The table below lists the minimum direct gap and formation energy of 8 crystals of space group P4/m, calculated with PBEsol in VASP 6.6.1. The column of mean atomic mass derives from the chemical formula rather than from the calculations.

\begin{tabular}{lrrr}
\hline
crystal & mean atomic mass (u) & minimum direct gap (eV) & formation energy (eV/atom) \\
\hline
Li2WSnO6 & 41.2 & 2.5 & -1.99 \\
Li2WSiO6 & 32.2 & 2.3 & -2.30 \\
Li2HfWO6 & 47.2 & 2.3 & -2.57 \\
Li2WGeO6 & 36.6 & 2.3 & -2.00 \\
Cs2SnPbCl6 & 80.4 & 1.3 & -1.52 \\
HfCd2SnO6 & 61.8 & 1.3 & -1.95 \\
Cs2SnPbBr6 & 107.1 & 1.0 & -1.39 \\
Cs2SnPbI6 & 135.3 & 0.7 & -1.15 \\
\hline
\end{tabular}

Crystals with a higher mean atomic mass mostly have a higher formation energy as well. This does not hold for Li2HfWO6 and Li2WGeO6. The mean atomic mass of Li2HfWO6 is higher (47.2 u against 36.6 u), while its formation energy is lower (-2.57 eV/atom against -2.00 eV/atom). A mean formation energy of -1.35 eV/atom holds for the 3 crystals that contain lead, against -2.16 eV/atom for all others. Down one group of the periodic table, with all else unchanged, the formation energy increases at every step: Li2WSiO6 -2.30 eV/atom, Li2WGeO6 -2.00 eV/atom, Li2WSnO6 -1.99 eV/atom. For formation energy, the extremes are Cs2SnPbI6 with -1.15 eV/atom and Li2HfWO6 with -2.57 eV/atom.